Computed product of resistivity and mean free path and mean nearest-neighbour distance of crystals with the Heusler structure

For 10 crystals with the Heusler structure, the product of resistivity and mean free path and mean nearest-neighbour distance given here were computed with PBEsol, using GPAW 26.7.0. The column of mean atomic masses is derived from the formulas and is independent of the calculations.

```
crystal  resistivity × mean free path (×10⁻¹⁶ Ω m²)  mean atomic mass (u)  mean nearest-neighbour distance (Å)
Li2MgPb                                       17.93                    61                               2.9179
LiY2Ru                                        12.38                    71                               2.9740
ZrAlCu2                                       12.15                    61                               2.6748
LiIn2Pt                                       11.72                   108                               2.8174
Li2MgIn                                       11.27                    38                               2.8728
LiGa2Pt                                       11.09                    85                               2.6435
LiIn2Ir                                        9.64                   107                               2.7882
LiInAg2                                        9.41                    84                               2.8166
LiAl2Ir                                        8.45                    63                               2.6008
LiGa2Ir                                        8.15                    85                               2.6123
```

No crystal here exceeds Li2MgPb in product of resistivity and mean free path, and none falls below LiGa2Ir, whose value of 8.15 ×10⁻¹⁶ Ω m² compares with 17.93 ×10⁻¹⁶ Ω m² for Li2MgPb. Crystals with a larger product of resistivity and mean free path tend to have a larger mean nearest-neighbour distance as well, though the trend is not strict. Not every pair follows it, however. For ZrAlCu2 the product of resistivity and mean free path is 12.15 ×10⁻¹⁶ Ω m² and for Li2MgIn it is 11.27 ×10⁻¹⁶ Ω m², so ZrAlCu2 has the larger product of resistivity and mean free path, but its mean nearest-neighbour distance of 2.6748 Å is smaller than the 2.8728 Å found for Li2MgIn.